## Mean nearest-neighbour distance, estimated Vickers hardness, bulk modulus and longitudinal speed of sound of crystals of space group Imm2

Using VASP with PBEsol, mean nearest-neighbour distance, estimated Vickers hardness, bulk modulus and longitudinal speed of sound were calculated for 6 crystals of space group Imm2. The table gives the results.

```
crystal    mean nearest-neighbour distance (Å)  estimated Vickers hardness (GPa)  bulk modulus (GPa)  longitudinal speed of sound (km/s)
SiC3                                    1.6240                             39.47              287.05                                13.9
Al2GaP2N                                2.1647                              8.37              107.41                                 7.4
InB2Sb2As                               2.2399                              8.27               83.88                                 5.1
AlIn2As2N                               2.3228                              4.43               80.32                                 4.6
GaIn4P5                                 2.4695                              5.34               69.40                                 5.0
Ga2InSb3                                2.6727                              3.98               48.36                                 3.8
```

The order by bulk modulus is the order by mean nearest-neighbour distance turned around, without exception. At 2.6727 Å, the mean nearest-neighbour distance of Ga2InSb3 is the largest in the set, while SiC3 sits at the bottom with 1.6240 Å.